In this round I calculated volume per atom and density for 8 crystals of space group P-4m2 that contain arsenic using tblite 0.8.0 with GFN1-xTB, and I list the values here. The mean atomic mass in the table is not a calculated result. It follows directly from the formula of each crystal.

| crystal | volume per atom (Å³) | mean atomic mass (u) | density (g/cm³) |
|---|---|---|---|
| Ga4AsP3 | 22.9 | 55.8 | 4.05 |
| Al2Ga2As3N | 19.6 | 54.0 | 4.58 |
| Al7GaAs8 | 22.0 | 53.6 | 4.05 |
| Ga3InAs4 | 24.3 | 78.0 | 5.32 |
| Al4AsP3 | 21.5 | 34.5 | 2.67 |
| AlInAsP | 23.9 | 61.9 | 4.30 |
| In4AsP3 | 26.9 | 78.4 | 4.83 |
| Al2Ga2SbAs3 | 23.9 | 67.5 | 4.70 |

Of the crystals in the table, Ga3InAs4 has the highest density (5.32 g/cm³) and Al4AsP3 the lowest density (2.67 g/cm³). Broadly, a crystal with a higher mean atomic mass also has a higher density in these results. The trend fails for Ga4AsP3 and Al2Ga2As3N. Ga4AsP3 leads in mean atomic mass, 55.8 u to 54.0 u, and yet its density of 4.05 g/cm³ is lower than the 4.58 g/cm³ of Al2Ga2As3N. The volume per atom explains why Ga4AsP3 is less dense than Al2Ga2As3N even with heavier atoms. For Ga4AsP3 it is 22.9 Å³, for Al2Ga2As3N only 19.6 Å³. Density is the mean atomic mass divided by this volume, so the larger volume of Ga4AsP3 decides the comparison. In the series Al4AsP3 2.67 g/cm³, Ga4AsP3 4.05 g/cm³, In4AsP3 4.83 g/cm³, only one element changes, moving down a group, and the density rises at each step.